# Calculated formation energy, density and volume per atom of crystals of space group P3m1 that contain nitrogen

The following table holds calculated formation energy, density and volume per atom for 10 crystals of space group P3m1 that contain nitrogen. The calculations used PBE and were run in VASP 6.6.1. The mean atomic mass is not a result of the calculations but follows directly from the formula.

| crystal | formation energy (eV/atom) | density (g/cm³) | volume per atom (Å³) | mean atomic mass (u) |
|---|---|---|---|---|
| MgGePN | −0.381 | 3.41 | 17.297 | 35.5 |
| AlGa4BiN6 | −0.307 | 6.45 | 12.850 | 49.9 |
| Ga4In4As5N3 | 0.018 | 5.53 | 21.675 | 72.2 |
| Al3In5P4N4 | −0.150 | 4.59 | 18.861 | 52.2 |
| AlInAsN | −0.245 | 4.94 | 19.394 | 57.7 |
| HgSiN2 | 0.286 | 8.36 | 12.742 | 64.2 |
| Al3SbN2 | −0.736 | 4.08 | 15.659 | 38.5 |
| AlGa7N8 | −0.583 | 5.60 | 11.620 | 39.2 |
| In3SbAsN | 0.167 | 5.74 | 26.766 | 92.5 |
| HfSi2CN2 | −0.405 | 6.78 | 11.211 | 45.8 |

Of the crystals in the table, HgSiN2 has the highest formation energy, 0.286 eV/atom, and Al3SbN2 the lowest formation energy, −0.736 eV/atom. As a tendency, the mean atomic mass is higher in those crystals whose formation energy is higher. The tendency does not hold for MgGePN and AlGa7N8. Although MgGePN has a higher formation energy (−0.381 eV/atom, compared with −0.583 eV/atom), its mean atomic mass is lower: 35.5 u against 39.2 u. The mean formation energy is −0.404 eV/atom for the 5 crystals that contain aluminium and −0.063 eV/atom for the others.